# Crystals that contain lanthanum: computed minimum direct gaps

Below are 11 crystals that contain lanthanum with their minimum direct gaps. The values were calculated with mBJ, using VASP 6.6.1. The structures used here were relaxed beforehand with r2SCAN. The mean atomic mass column comes from the formula, not from the calculations.

| crystal | structure | minimum direct gap (eV) | mean atomic mass (u) |
|---|---|---|---|
| LaTlSe2 | R-3m | 2.09 | 125 |
| LaSc2SbO6 | R32 | 1.64 | 45 |
| KLaGeO4 | P4/nmm | 3.51 | 45 |
| La4LuSc3O12 | P-1 | 4.18 | 53 |
| LaLuAl2O6 | R32 | 5.18 | 46 |
| LaScZnO4 | I4mm | 1.75 | 45 |
| NaLaTi2O6 | I-42m | 3.00 | 35 |
| LaAgPbTeO6 | F-43m | 0.17 | 68 |
| LaLuSc2O6 | Pm | 4.55 | 50 |
| NaLaSn2O6 | I-42m | 3.73 | 50 |
| LaAlO3 | Imma | 4.38 | 43 |

The minimum direct gap is largest for LaLuAl2O6 (5.18 eV) and smallest for LaAgPbTeO6 (0.17 eV). I see no clear link between the minimum direct gap and the mean atomic mass here. The mean minimum direct gap is 4.64 eV for the 3 crystals that contain lutetium and 2.53 eV for the remainder.

Whether each of these crystals can actually be made is not something these calculations show. Some are known only on paper.